## On the density, minimum optical phonon frequency and lattice parameter a of crystals of space group P-4m2

Calculations with SevenNet-l3i5+D3(BJ) in SevenNet provide the density, minimum optical phonon frequency and lattice parameter a of 8 crystals of space group P-4m2, which are set out in the table below. The column of mean atomic masses stands apart from the rest, as these values follow from the formula rather than from the calculations.

```
crystal,density (g/cm³),min. optical phonon at Γ (cm⁻¹),a (Å),mean atomic mass (u)
Zr2NiPtGe2,8.896,100,4.23,97
GaInP2,4.509,87,3.99,62
AlInAs2,4.726,72,4.17,73
GaInAs2,5.399,65,4.17,84
AlInBi2,6.537,18,4.63,140
Zr3HfS8,4.776,-35,4.40,59
YTaO4,8.145,-150,3.58,56
YNbO4,5.920,-193,3.59,41
```

- Of all the crystals listed, Zr2NiPtGe2 shows the highest minimum optical phonon frequency (100 cm⁻¹), while the lowest minimum optical phonon frequency belongs to YNbO4 (-193 cm⁻¹).
- The mean atomic mass and the minimum optical phonon frequency broadly move together in this set, so that crystals with a higher mean atomic mass mostly show a higher minimum optical phonon frequency as well.
- AlInBi2 runs against this tendency: its mean atomic mass of 140 u is higher than that of GaInP2 (62 u), yet its minimum optical phonon frequency, 18 cm⁻¹, is lower than the 87 cm⁻¹ found for GaInP2.
- Averaging the minimum optical phonon frequency separately gives 60 cm⁻¹ for the 4 crystals that contain indium and -70 cm⁻¹ for the rest of the table.

Negative values in the phonon table should be read as imaginary frequencies. Wherever they occur, the structure cannot be regarded as stable in this form.